**Calculated band gap and formation energy of crystals of space group P-3m1 that contain oxygen**

The table lists the calculated band gap and formation energy of 15 crystals of space group P-3m1 that contain oxygen, obtained at the LDA level with GPAW 26.7.0.

```
crystal     band gap (eV)  formation energy (eV/atom)
SrAu2SnO4            0.00                      -1.243
In2Ge2O5             0.20                      -1.324
TaAg3Sb2O9           1.27                      -1.485
Al2Ge2O5             0.00                      -2.058
Re2WO9               0.00                      -2.237
K3TaSb2O9            1.50                      -2.299
Lu2Ge2O5             0.48                      -2.388
Y2MnNiO6             0.00                      -2.673
Sr3Ti2PbO9           2.70                      -2.994
LaSc2BiO6            1.36                      -3.180
LaYTi2O6             0.00                      -3.466
LaYAl2O6             3.60                      -3.490
BaSr2Ti3O9           1.82                      -3.512
Sr3ZrTi2O9           2.22                      -3.568
LaYSc2O6             3.20                      -3.838
```

Similar formation energies did not mean similar band gaps: LaYTi2O6 and BaSr2Ti3O9 had -3.466 eV/atom and -3.512 eV/atom, but 0.00 eV and 1.82 eV. Where the formation energy was higher, the band gap was usually smaller. The tendency did not hold for TaAg3Sb2O9 and Y2MnNiO6. Although TaAg3Sb2O9 had the higher formation energy, -1.485 eV/atom against -2.673 eV/atom, its band gap was larger (1.27 eV against 0.00 eV). The mean band gap was 0.23 eV for the 3 crystals that contain germanium and 1.47 eV for the remainder.